### Point defects in crystals that contain arsenic: change in volume per atom and density of states near the Fermi level

Table contents: change in volume per atom and density of states near the Fermi level of 10 point defects in crystals that contain arsenic, from PBEsol calculations performed with GPAW.

| crystal | crystal structure | defect | change in volume (%) | DOS within 0.4 eV of the Fermi level (states/eV per atom) |
|---|---|---|---|---|
| SrCu2As2 | P-3m1 | 25% S | −2.62 | 0.510 |
| In3AsP2 | P-3m1 | 16.7% Cd | −0.87 | 0.464 |
| BeGeAsP | R3m | 14.3% S | −0.55 | 0.125 |
| Rb2Zn3GeAs4 | C222 | 25% S | 0.29 | 0.157 |
| Li2Fe2AsP | P4mm | 6.25% Mg | 0.36 | 0.533 |
| LiCoAs | P4/nmm | 25% Ga | 1.06 | 0.639 |
| In3Sb2As | P3m1 | Pb-doped, cell of 24 atoms | 1.76 | 0.127 |
| GaIn2SbAs2 | P3m1 | 25% Sn | 2.08 | 0.203 |
| CaFe2As2 | I4/mmm | 25% Ru | 3.02 | 0.593 |
| GaMoAs | I4mm | 11.1% Pb | 5.32 | 0.366 |

GaMoAs with 11.1% Pb has the largest change in volume per atom in the table (5.32 %), and SrCu2As2 with 25% S has the smallest change in volume per atom (−2.62 %). Change in volume per atom varies independently of density of states near the Fermi level across the listed crystals, as far as the table shows. For the subset of 3 crystals that contain phosphorus, the mean change in volume per atom is −0.35 %. For the remaining crystals it is 1.56 %.